Transverse speed of sound, longitudinal speed of sound, elastic constant C44 and Poisson's ratio of crystals that contain titanium

For 14 crystals that contain titanium, we calculated the transverse speed of sound, longitudinal speed of sound, elastic constant C44 and Poisson's ratio. The calculations used LDA and were carried out in VASP.

```
crystal                    transverse speed of sound (km/s)  longitudinal speed of sound (km/s)  C44 (GPa)  Poisson's ratio
HfTi2CN2 (P-3m1)                                       4.76                               7.943        221             0.22
HfTiN2 (P4/mmm)                                        4.31                               7.395        146             0.24
BaTiO3 (cubic perovskite)                              4.43                               7.547        131             0.24
SrTiO3 (cubic perovskite)                              4.86                               8.334        118             0.24
SrTi2PbO6 (Fm-3m)                                      4.06                               7.162        111             0.26
TiNiGe (half-Heusler)                                  3.68                               6.542        103             0.27
TiInCu2 (Heusler)                                      2.55                               5.128         96             0.34
TiSnO3 (cubic perovskite)                              4.00                               7.396         92             0.29
TiMo2 (CdI2 type)                                      2.91                               6.102         90             0.35
MgTiO3 (R-3)                                           4.85                               8.873         89             0.29
TiAlCu (half-Heusler)                                  3.62                               6.550         66             0.28
TiWO4 (I-4m2)                                          3.89                               6.868         61             0.26
Ti3NiSi8 (Pm-3m)                                       2.89                               6.425         50             0.37
TiAs (rock salt)                                       3.41                               6.124         44             0.27
```

The Poisson's ratio spans a range from 0.22 for HfTi2CN2 to 0.37 for Ti3NiSi8. As a rule, the transverse speed of sound is lower where the Poisson's ratio is higher. Compare MgTiO3 with TiWO4. The Poisson's ratio is 0.29 for MgTiO3 and 0.26 for TiWO4. The transverse speed of sound is 4.85 km/s for MgTiO3 and 3.89 km/s for TiWO4. So MgTiO3 has the higher Poisson's ratio but the higher transverse speed of sound.